**Calculated band gap, lattice parameter a and density for crystals of space group P3_121**

For 10 crystals of space group P3_121, r2SCAN calculations in VASP yield the band gap, lattice parameter a and density shown in the table.

| crystal | band gap (eV) | a (Å) | density (g/cm³) |
|---|---|---|---|
| AlPO4 | 6.6 | 4.9507 | 2.6 |
| ZrO2 | 5.1 | 6.2125 | 2.7 |
| AlNO4 | 6.3 | 4.4214 | 3.0 |
| FePO4 | 2.1 | 5.0449 | 3.0 |
| AlAsO4 | 4.9 | 5.0362 | 3.3 |
| BeBr2 | 5.9 | 6.1387 | 3.6 |
| AlSbO4 | 3.4 | 5.1910 | 3.9 |
| GaAsO4 | 4.0 | 5.0026 | 4.2 |
| SnO2 | 2.3 | 5.2630 | 5.0 |
| HgTe | 0.9 | 4.6732 | 8.3 |

AlPO4 tops the table in band gap with 6.6 eV. HgTe sits at the bottom with 0.9 eV. The band gap and the density mostly move in opposite directions across the table.

Compare GaAsO4 and FePO4. The band gap of GaAsO4 is larger, 4.0 eV against 2.1 eV, yet its density of 4.2 g/cm³ is higher than the 3.0 g/cm³ of FePO4. The 4 crystals that contain aluminium have a mean band gap of 5.3 eV, the others 3.4 eV.